This table holds the minimum direct gap, volume per atom and formation energy that I calculated for 7 crystals that contain zinc. The calculations were done with BLYP in SIESTA.

| crystal | minimum direct gap (eV) | volume per atom (Å³) | formation energy (eV/atom) |
|---|---|---|---|
| ZnPbSeS (R3m) | 1.4 | 28.2 | -0.71 |
| ZnIn4CdO8 (F-43m) | 0.9 | 14.6 | -1.53 |
| CaZn5O6 (Cm) | 1.4 | 13.6 | -1.84 |
| Zn5CdO6 (Cm) | 0.6 | 13.5 | -1.51 |
| MgZn5O6 (Cm) | 1.3 | 12.8 | -1.83 |
| MgZn2O3 (P6_3mc) | 1.5 | 12.7 | -2.08 |
| Mg2ZnO3 (Immm) | 3.2 | 10.1 | -2.59 |

I find the highest formation energy for ZnPbSeS (-0.71 eV/atom) and the lowest for Mg2ZnO3 (-2.59 eV/atom). Sorting by volume per atom shows a tendency: the crystals with a larger volume per atom mostly have a higher formation energy.

An exception is ZnIn4CdO8: its volume per atom (14.6 Å³) is larger than that of Zn5CdO6 (13.5 Å³), yet its formation energy (-1.53 eV/atom) is lower than that of Zn5CdO6 (-1.51 eV/atom). For the 3 crystals that contain magnesium, the formation energy averages -2.17 eV/atom. For all other crystals in the table it averages -1.40 eV/atom.

I keep in mind that BLYP usually gives slightly too large volumes and therefore slightly too low densities.